### Band gap and mean nearest-neighbour distance in a set of crystals that contain oxygen

In this example we look at 12 crystals that contain oxygen. For each of them the table gives the band gap and mean nearest-neighbour distance, all calculated with HSE12s using VASP 6.6.1.

```json
[
  {"crystal": "PbTiO3", "structure": "R3m", "band gap (eV)": 3.52, "mean nearest-neighbour distance (Å)": 1.98},
  {"crystal": "Ca3SiO", "structure": "Pm-3m", "band gap (eV)": 0.46, "mean nearest-neighbour distance (Å)": 2.55},
  {"crystal": "Ca3GeO", "structure": "Pm-3m", "band gap (eV)": 0.49, "mean nearest-neighbour distance (Å)": 2.56},
  {"crystal": "ZnO", "structure": "P6_3/mmc", "band gap (eV)": 3.09, "mean nearest-neighbour distance (Å)": 1.98},
  {"crystal": "CdO", "structure": "P6_3/mmc", "band gap (eV)": 1.38, "mean nearest-neighbour distance (Å)": 2.23},
  {"crystal": "ZnCdO2", "structure": "P-6m2", "band gap (eV)": 1.50, "mean nearest-neighbour distance (Å)": 2.13},
  {"crystal": "KNO3", "structure": "R3m", "band gap (eV)": 5.64, "mean nearest-neighbour distance (Å)": 1.55},
  {"crystal": "Ca6SiGeO2", "structure": "Fm-3m", "band gap (eV)": 0.47, "mean nearest-neighbour distance (Å)": 2.55},
  {"crystal": "HfPbO3", "structure": "R3m", "band gap (eV)": 4.28, "mean nearest-neighbour distance (Å)": 2.09},
  {"crystal": "SnPbO3", "structure": "R3m", "band gap (eV)": 2.99, "mean nearest-neighbour distance (Å)": 2.10},
  {"crystal": "PbZrO3", "structure": "R3m", "band gap (eV)": 4.33, "mean nearest-neighbour distance (Å)": 2.10},
  {"crystal": "CsNO3", "structure": "R3m", "band gap (eV)": 5.78, "mean nearest-neighbour distance (Å)": 1.62}
]
```

Reading down the column, we find that the mean nearest-neighbour distance is largest for Ca3GeO, at 2.56 Å, and smallest for KNO3, at 1.55 Å. In most cases, the crystal with the larger mean nearest-neighbour distance of a pair is also the one whose band gap is smaller, so one property tends to fall as the other rises.

The comparison of PbZrO3 with ZnO goes against the trend. Although PbZrO3 has the larger mean nearest-neighbour distance of the two, 2.10 Å rather than 1.98 Å, its band gap is larger: 4.33 eV against 3.09 eV. The mean nearest-neighbour distance of ZnCdO2 (2.13 Å) is almost equal to that of PbZrO3 (2.10 Å), and yet their values of band gap are clearly apart: 1.50 eV for ZnCdO2 and 4.33 eV for PbZrO3.